We calculated the density, band gap and volume per atom for 12 crystals of three elements, using GAM in VASP 6.6.1, and collected the results in the table that follows. Unlike the other columns, the mean atomic mass needs no calculation. The formula gives it.

```
crystal   structure  density (g/cm³)  band gap (eV)  mean atomic mass (u)  volume per atom (Å³)
Al6C3N2        R-3m              3.0           0.00                 20.54                 11.22
Y2NiO4       I4/mmm              5.7           0.58                 42.93                 12.41
In2Ge2O7       C2/m              5.4           1.87                 44.26                 13.56
Al4Ni3Ag      Im-3m              6.2           0.00                 48.98                 13.22
Zr2CN          Pnnm              6.8           0.00                 52.12                 12.64
La2NiO4      I4/mmm              6.8           0.58                 57.22                 14.01
Co3InN        Pm-3m              8.7           0.00                 61.13                 11.62
Bi2TeO6        Cmce              8.4           1.48                 71.28                 14.13
InNi6Sn       P-6m2              9.3           0.00                 73.21                 13.12
SnPbO3       I4/mcm              8.7           1.46                 74.78                 14.27
CaCuSb     P6_3/mmc              5.1           0.00                 75.13                 24.38
PdPt3Si8       C2/m              8.2           0.00                 76.36                 15.39
```

There is a trend here. As the mean atomic mass goes up, the volume per atom tends to go up too. Expect some exceptions. The trend does not hold for every pair. Compare Co3InN with In2Ge2O7. The mean atomic mass of Co3InN is 61.13 u, that of In2Ge2O7 is 44.26 u. But the volume per atom of Co3InN is smaller, at 11.62 Å³ against 13.56 Å³. In this set, CaCuSb has the largest volume per atom: 24.38 Å³. Al6C3N2 lies at the other end, with 11.22 Å³.